### Crystals of space group Cmmm: volume per atom and density

Using VASP 6.6.1 and PBE, the volume per atom and density were calculated for 16 crystals of space group Cmmm. The results are tabulated below. The mean atomic mass given in the table is derived from the composition alone.

| crystal | mean atomic mass (u) | volume per atom (Å³) | density (g/cm³) |
|---|---|---|---|
| PrYSe3 | 93 | 31.4 | 4.93 |
| CsH5 | 23 | 12.8 | 2.99 |
| Be3TeSe2 | 52 | 16.9 | 5.13 |
| BaTlN | 119 | 35.5 | 5.55 |
| MoTe2 | 117 | 28.9 | 6.72 |
| Be | 9 | 9.8 | 1.53 |
| Zr2Br3Cl | 76 | 25.7 | 4.94 |
| SmNb | 122 | 25.5 | 7.93 |
| KRh | 71 | 20.3 | 5.82 |
| TbMo | 127 | 21.0 | 10.08 |
| Al3Cu | 36 | 15.1 | 3.96 |
| Mg3ZnS4 | 33 | 17.5 | 3.16 |
| RbH3 | 22 | 17.1 | 2.15 |
| LiSi4 | 24 | 18.6 | 2.13 |
| Si2B | 22 | 13.7 | 2.70 |
| CaSi2N2 | 25 | 21.2 | 1.95 |

The volumes per atom range from 9.8 Å³ for Be to 35.5 Å³ for BaTlN. The volumes per atom and mean atomic masses broadly follow each other: where the volume per atom is larger, the mean atomic mass is mostly higher too. One departure concerns PrYSe3 and TbMo. The volume per atom is 31.4 Å³ for PrYSe3 and 21.0 Å³ for TbMo, while the mean atomic mass is 93 u and 127 u respectively, so the mean atomic mass of PrYSe3 is lower despite the larger volume per atom. TbMo and CaSi2N2 have nearly the same volume per atom (21.0 Å³ and 21.2 Å³) but clearly different mean atomic masses (127 u and 25 u).